This table gives the maximum shift of a host atom, maximum gap near the Fermi level and outward shift of the neighbours of 11 point defects in crystals that contain selenium, as obtained from PBEsol calculations carried out in the unnamed code.

```json
[
  {"crystal": "Zn4TeSe2S", "crystal structure": "I-42m", "defect": "Se-on-S antisite, cell of 32 atoms", "max. shift of a host atom (Å)": 0.09, "max. gap near the Fermi level (eV)": 1.292, "mean outward shift of neighbours (Å)": 0.09},
  {"crystal": "Cd6SeS5", "crystal structure": "P3m1", "defect": "Se-on-S antisite (site 5 of 5), cell of 36 atoms", "max. shift of a host atom (Å)": 0.11, "max. gap near the Fermi level (eV)": 0.731, "mean outward shift of neighbours (Å)": 0.09},
  {"crystal": "Pb7TeSe5S", "crystal structure": "R3m", "defect": "Se vacancy (site 1 of 5), cell of 41 atoms", "max. shift of a host atom (Å)": 0.13, "max. gap near the Fermi level (eV)": 0.213, "mean outward shift of neighbours (Å)": -0.10},
  {"crystal": "Zn2BeTeSe2", "crystal structure": "P3m1", "defect": "Zn-on-Te antisite, cell of 24 atoms", "max. shift of a host atom (Å)": 0.13, "max. gap near the Fermi level (eV)": 1.125, "mean outward shift of neighbours (Å)": 0.05},
  {"crystal": "InBiSe3", "crystal structure": "–", "defect": "In-on-Bi antisite, sheet, cell of 35 atoms", "max. shift of a host atom (Å)": 0.14, "max. gap near the Fermi level (eV)": 1.123, "mean outward shift of neighbours (Å)": -0.14},
  {"crystal": "Zn4SeS3", "crystal structure": "P3m1", "defect": "Zn vacancy (site 2 of 4), cell of 31 atoms", "max. shift of a host atom (Å)": 0.21, "max. gap near the Fermi level (eV)": 1.760, "mean outward shift of neighbours (Å)": -0.09},
  {"crystal": "Zn2SeS", "crystal structure": "P3m1", "defect": "Zn vacancy (site 4 of 6), cell of 47 atoms", "max. shift of a host atom (Å)": 0.25, "max. gap near the Fermi level (eV)": 1.449, "mean outward shift of neighbours (Å)": -0.08},
  {"crystal": "Zn2Cd5Se6S", "crystal structure": "R3m", "defect": "Cd vacancy (site 5 of 5), cell of 41 atoms", "max. shift of a host atom (Å)": 0.29, "max. gap near the Fermi level (eV)": 0.447, "mean outward shift of neighbours (Å)": -0.27},
  {"crystal": "Cd5Se2S3", "crystal structure": "R3m", "defect": "Se vacancy (site 1 of 2), cell of 29 atoms", "max. shift of a host atom (Å)": 0.52, "max. gap near the Fermi level (eV)": 0.949, "mean outward shift of neighbours (Å)": -0.45},
  {"crystal": "Cd5Te2SeS2", "crystal structure": "R3m", "defect": "S vacancy (site 2 of 2), cell of 29 atoms", "max. shift of a host atom (Å)": 0.85, "max. gap near the Fermi level (eV)": 0.230, "mean outward shift of neighbours (Å)": -0.16},
  {"crystal": "HgCdSe2", "crystal structure": "Cm", "defect": "Se vacancy (site 4 of 6), cell of 23 atoms", "max. shift of a host atom (Å)": 1.58, "max. gap near the Fermi level (eV)": 0.491, "mean outward shift of neighbours (Å)": -0.09}
]
```

Looking down the table, one sees that the maximum shift of a host atom mostly runs opposite to the outward shift of the neighbours: crystals with a larger outward shift of the neighbours usually have a smaller maximum shift of a host atom. The Zn vacancy in Zn2SeS is an exception to this trend: its outward shift of the neighbours is larger than that of the Se vacancy in Pb7TeSe5S (-0.08 Å against -0.10 Å), yet its maximum shift of a host atom is larger (0.25 Å against 0.13 Å).